### Calculated maximum gap near the Fermi level and change in volume per atom of point defects in crystals that contain silicon

Below you will find 9 point defects in crystals that contain silicon, each with its maximum gap near the Fermi level and change in volume per atom. These numbers were calculated, not measured: the method is r2SCAN, and the program is the unnamed code.

\begin{tabular}{lrrrr}
\hline
crystal & crystal structure & defect & max. gap near the Fermi level (eV) & change in volume (\%) \\
\hline
RuSi & P2\_13 & Fe-doped, cell of 64 atoms & 0.3 & -0.498 \\
Si7Ge & Pm & B-doped, cell of 32 atoms & 0.4 & -2.822 \\
CdCuAgSiTe4 & I-4 & Au-doped, cell of 40 atoms & 0.5 & -0.939 \\
Si5Ge7 & C2 & 10\% Ga & 0.7 & 0.642 \\
SiC & P6\_3mc & 3.12\% In & 1.5 & 1.569 \\
ZnAg2SiS4 & Pc & Cu-doped, cell of 32 atoms & 2.0 & -0.729 \\
SiGeO4 & C2 & Sb-doped, cell of 36 atoms & 2.1 & 1.274 \\
Al2SiGeO7 & Cm & 14.3\% F & 3.1 & 29.080 \\
Si2GeO6 & C2 & Bi-doped, cell of 36 atoms & 3.7 & 6.859 \\
\hline
\end{tabular}

The change in volume per atom runs from -2.822 % for B-doped Si7Ge up to 29.080 % for Al2SiGeO7 with 14.3% F. Crystals with a larger change in volume per atom mostly have a larger maximum gap near the Fermi level as well.

Here is one case that does not fit: the change in volume per atom is -0.498 % for Fe-doped RuSi and -0.939 % for Au-doped CdCuAgSiTe4, while the maximum gap near the Fermi level is 0.3 eV for Fe-doped RuSi and 0.5 eV for Au-doped CdCuAgSiTe4, so Fe-doped RuSi has the smaller maximum gap near the Fermi level of the two. On average, the change in volume per atom is 12.404 % for the 3 crystals that contain oxygen and -0.463 % for the remaining ones.